Calculated formation energies of crystals that contain rubidium

The formation energies of 10 crystals that contain rubidium were calculated with PBE+U, using VASP, and are collected in the table. The mean atomic mass needs no calculation beyond the formula itself.

\begin{tabular}{lrr}
\hline
crystal & formation energy (eV/atom) & mean atomic mass (u) \\
\hline
Cs4Rb2Mn2O7 (P2\_1/c) & -1.695 & 61.63 \\
Cs4Rb2V2O7 (P2\_1/c) & -2.066 & 61.10 \\
Rb4Co2O5 (C2/c) & -1.518 & 49.07 \\
Rb3ErV2O8 (P-3m1) & -2.733 & 46.68 \\
Rb3NiGe2O7 (C2/c) & -1.882 & 44.03 \\
Rb3Cr2F9 (P6\_3/mmc) & -3.095 & 37.96 \\
Rb2KMnF7 (P4/mbm) & -2.898 & 36.18 \\
RbSr2V3O10 (P4/mmm) & -2.666 & 35.85 \\
RbMgCrF7 (Cmcm) & -3.087 & 29.48 \\
RbFeSi3O8 (C2) & -2.871 & 27.20 \\
\hline
\end{tabular}

On the whole, the mean atomic mass is higher where the formation energy is higher. Compare RbFeSi3O8 with Rb3Cr2F9: the formation energy is -2.871 eV/atom and -3.095 eV/atom respectively, so RbFeSi3O8 has the higher formation energy, yet its mean atomic mass is lower (27.20 u against 37.96 u). Rb4Co2O5 has the highest formation energy in the table (-1.518 eV/atom) and Rb3Cr2F9 the lowest (-3.095 eV/atom).